## Density, formation energy and volume per atom of crystals of two elements

MACE 0.3.16 calculations with MACE-MPA-0+D3(BJ) gave the density, formation energy and volume per atom of the 9 crystals of two elements set out in the table. The mean atomic mass given in the table is simply taken from the formula of each crystal.

```json
[
  {"crystal": "SiC", "structure": "P6_3mc", "density (g/cm³)": 3.2, "formation energy (eV/atom)": -0.321, "volume per atom (Å³)": 10.345, "mean atomic mass (u)": 20},
  {"crystal": "GeO2", "structure": "P6_422", "density (g/cm³)": 3.5, "formation energy (eV/atom)": -1.748, "volume per atom (Å³)": 16.521, "mean atomic mass (u)": 35},
  {"crystal": "MgSe", "structure": "rock salt", "density (g/cm³)": 4.3, "formation energy (eV/atom)": -1.331, "volume per atom (Å³)": 19.883, "mean atomic mass (u)": 52},
  {"crystal": "SiC", "structure": "R3m", "density (g/cm³)": 3.2, "formation energy (eV/atom)": -0.323, "volume per atom (Å³)": 10.349, "mean atomic mass (u)": 20},
  {"crystal": "Mg3P2", "structure": "Pn-3m", "density (g/cm³)": 2.2, "formation energy (eV/atom)": -0.476, "volume per atom (Å³)": 20.749, "mean atomic mass (u)": 27},
  {"crystal": "GeN2", "structure": "Pa-3", "density (g/cm³)": 6.4, "formation energy (eV/atom)": 0.287, "volume per atom (Å³)": 8.766, "mean atomic mass (u)": 34},
  {"crystal": "SiO2", "structure": "Ima2", "density (g/cm³)": 1.9, "formation energy (eV/atom)": -2.967, "volume per atom (Å³)": 17.904, "mean atomic mass (u)": 20},
  {"crystal": "Y2O3", "structure": "P6/mmm", "density (g/cm³)": 4.0, "formation energy (eV/atom)": -3.534, "volume per atom (Å³)": 18.831, "mean atomic mass (u)": 45},
  {"crystal": "Al2Ru", "structure": "I4/mmm", "density (g/cm³)": 6.4, "formation energy (eV/atom)": -0.728, "volume per atom (Å³)": 13.362, "mean atomic mass (u)": 52}
]
```

By and large, the volume per atom falls as the formation energy rises. Crystals whose formation energy is higher tend to have a volume per atom that is smaller. It does not hold for Mg3P2 against GeO2: formation energy −0.476 eV/atom against −1.748 eV/atom, but volume per atom 20.749 Å³ against 16.521 Å³, so the volume per atom of Mg3P2 is larger.